This covers 13 crystals of space group P1. The volume per atom and formation energy in the table were all obtained from r2SCAN calculations in the unnamed code. Whether each of these crystals can actually be made isn't something these calculations reveal, and some of them exist only on paper.

\begin{tabular}{lrr}
\hline
crystal & volume per atom (Å³) & formation energy (eV/atom) \\
\hline
AlGaIn4As4P2 & 25.536 & -0.4399 \\
CaCuAuSn2 & 22.834 & -0.4138 \\
YAl6InO12 & 10.773 & -3.0906 \\
TaNb5O15 & 12.838 & -2.8709 \\
Al2GaInSbN3 & 15.611 & -0.4213 \\
TaAlO4 & 12.468 & -3.0909 \\
AlGaIn2Se3S3 & 21.688 & -0.7464 \\
KNaLi6Pb2O8 & 11.939 & -1.6682 \\
HfZn3AlGa2 & 17.728 & -0.1842 \\
Zr4Se3S5 & 21.935 & -1.6431 \\
Zr4Se5S3 & 22.490 & -1.5678 \\
Li8Se3SO16 & 12.508 & -1.6816 \\
Hf3Si4GeO16 & 17.135 & -3.0011 \\
\hline
\end{tabular}

There is a general tendency for the volume per atom to be larger where the formation energy is higher, with some exceptions. One exception is Al2GaInSbN3 compared with Zr4Se3S5: the formation energy of Al2GaInSbN3 is higher (-0.4213 eV/atom against -1.6431 eV/atom), but its volume per atom is smaller, at 15.611 Å³ against 21.935 Å³. The same thing happens with KNaLi6Pb2O8 and Hf3Si4GeO16. The formation energy of KNaLi6Pb2O8 is higher than that of Hf3Si4GeO16 (-1.6682 eV/atom vs. -3.0011 eV/atom), yet its volume per atom is smaller (11.939 Å³ vs. 17.135 Å³). For the 6 crystals that contain oxygen, the mean volume per atom is 12.944 Å³. For all the others it is 21.117 Å³. AlGaIn4As4P2 has the largest volume per atom in the table (25.536 Å³), and YAl6InO12 has the smallest volume per atom (10.773 Å³). With -1.6682 eV/atom and -1.6431 eV/atom, KNaLi6Pb2O8 and Zr4Se3S5 are almost level in formation energy. Their volume per atom is another matter: 11.939 Å³ against 21.935 Å³.